**Computed band gap and volume per atom, crystals of space group Pnma that contain oxygen**

This page collects band gap and volume per atom for 16 crystals of space group Pnma that contain oxygen. All values come from r2SCAN calculations in the unnamed code.

```
crystal	band gap (eV)	volume per atom (Å³)
SnTeO5	0.18	18.0
Ba2GeO4	5.00	16.9
HfO2	3.98	9.9
LaTiO3	0.00	12.3
LaScO3	4.50	13.3
Cs2O	2.15	31.0
BiBrO	3.13	22.4
Na3PO4	4.51	13.7
SrHgO2	0.78	15.8
BaO2	4.02	16.7
CaVO3	0.00	10.6
Ba2SnO4	3.52	19.0
LaRhO3	0.84	12.5
Ba2SiO4	5.40	16.0
GaHO2	4.32	8.2
AlHO2	6.58	7.4
```

In this table, band gap and volume per atom show no clear relation. Each step down the group in Ba2SiO4 5.40 eV, Ba2GeO4 5.00 eV, Ba2SnO4 3.52 eV brings a drop in the band gap.